**Band gaps of crystals of space group P4/mmm that contain oxygen**

Below are 13 crystals of space group P4/mmm that contain oxygen. Their band gaps were calculated using PBE as implemented in FLEUR MaX-R8.1. All structures were relaxed with PBEsol before these calculations. The mean atomic mass follows from the formula alone and needs no calculation. PBE usually gives band gaps below the measured values.

| crystal | band gap (eV) | mean atomic mass (u) |
|---|---|---|
| BaSrHf2O6 | 3.75 | 68 |
| BaCaHf2O6 | 3.73 | 63 |
| SrHf2SnO6 | 3.02 | 66 |
| ZrSnPb2O6 | 2.42 | 72 |
| LuGa2BiO6 | 2.09 | 62 |
| SrMgO2 | 1.89 | 36 |
| SrSn2PbO6 | 1.48 | 63 |
| NaTaSO2 | 1.43 | 54 |
| MgZn3O4 | 1.36 | 36 |
| LiGaO2 | 1.13 | 27 |
| PdGeO2 | 0.00 | 53 |
| NbFeSn2O6 | 0.00 | 48 |
| TiAl2Bi3O9 | 0.00 | 58 |

The mean atomic mass generally follows the band gap: where one is larger, the other is usually higher. Not every pair fits. SrMgO2 has a band gap of 1.89 eV and TiAl2Bi3O9 one of 0.00 eV, yet the mean atomic mass of SrMgO2 (36 u) is lower than that of TiAl2Bi3O9 (58 u). A second case of this kind involves MgZn3O4 and PdGeO2: with a band gap of 1.36 eV against 0.00 eV, MgZn3O4 has the larger band gap of the two, but a mean atomic mass of 36 u, which is lower than the 53 u found for PdGeO2. Averaged over the 3 crystals that contain hafnium, the band gap is 3.50 eV. For the others it is 1.18 eV.